# Maximum atomic spin moment and layer spacing in a set of sheets that contain chromium

Calculations with rVV10, run in the unnamed code, provide the maximum atomic spin moment and layer spacing of the 11 sheets that contain chromium listed below.

```json
[
  {"crystal": "CrTe2", "form": "3 layers", "max. spin moment of an atom (μB)": 2.690, "layer spacing (Å)": 6.2571},
  {"crystal": "CrCl3", "form": "2 layers", "max. spin moment of an atom (μB)": 2.638, "layer spacing (Å)": 5.7243},
  {"crystal": "Cr3InCl4O4", "form": "2 layers", "max. spin moment of an atom (μB)": 2.421, "layer spacing (Å)": 7.8433},
  {"crystal": "MnCrAl2Cl4O4", "form": "2 layers", "max. spin moment of an atom (μB)": 3.235, "layer spacing (Å)": 7.7974},
  {"crystal": "CrSe2", "form": "parallel, Se over a deeper Se", "max. spin moment of an atom (μB)": 2.365, "layer spacing (Å)": 5.8550},
  {"crystal": "CrSBr", "form": "2 layers", "max. spin moment of an atom (μB)": 2.694, "layer spacing (Å)": 7.9734},
  {"crystal": "CrH2O2", "form": "2 layers", "max. spin moment of an atom (μB)": 2.973, "layer spacing (Å)": 5.6583},
  {"crystal": "CrCoS2Br2", "form": "2 layers", "max. spin moment of an atom (μB)": 2.575, "layer spacing (Å)": 7.9030},
  {"crystal": "Cr2SiGeSe6", "form": "2 layers", "max. spin moment of an atom (μB)": 2.842, "layer spacing (Å)": 6.5224},
  {"crystal": "CrClO", "form": "3 layers", "max. spin moment of an atom (μB)": 2.400, "layer spacing (Å)": 7.6913},
  {"crystal": "CrSiTe3", "form": "2 layers", "max. spin moment of an atom (μB)": 3.003, "layer spacing (Å)": 6.9423}
]
```

Knowing the layer spacing of a crystal in the table gives little indication of its maximum atomic spin moment. Among the crystals in the table, CrSBr has the largest layer spacing, at 7.9734 Å, while CrH2O2 has the smallest, at 5.6583 Å.